The table lists the volume per atom and density of 10 crystals of space group P4/mmm, calculated with MACE-MPA-0 in MACE. Unlike the other columns, the mean atomic mass comes from the formula alone, not from the calculations.

```
crystal	mean atomic mass (u)	volume per atom (Å³)	density (g/cm³)
Mg2ZrSnO6	35	13.62	4.3
NbP4	43	16.54	4.4
Al5Mo3	53	15.10	5.8
CdPbS2	96	24.06	6.6
Sr2TaBiO6	66	15.64	7.0
Ba2TlCuO5	69	16.11	7.1
Fe2NiRu	68	12.30	9.2
Cu2AgRu	84	13.97	10.0
Fe2PdPt	103	14.07	12.2
NiIr	125	12.84	16.2
```

The lowest density belongs to Mg2ZrSnO6 (4.3 g/cm³), the highest density to NiIr (16.2 g/cm³). In most cases, a crystal with a higher mean atomic mass also shows a higher density. CdPbS2 runs against this tendency: its mean atomic mass is higher than that of Fe2NiRu (96 u against 68 u), yet its density is lower (6.6 g/cm³ against 9.2 g/cm³). Why is CdPbS2 less dense than Fe2NiRu even though its atoms are heavier? Its atoms take up more room, 24.06 Å³ per atom against 12.30 Å³, and this explains the result.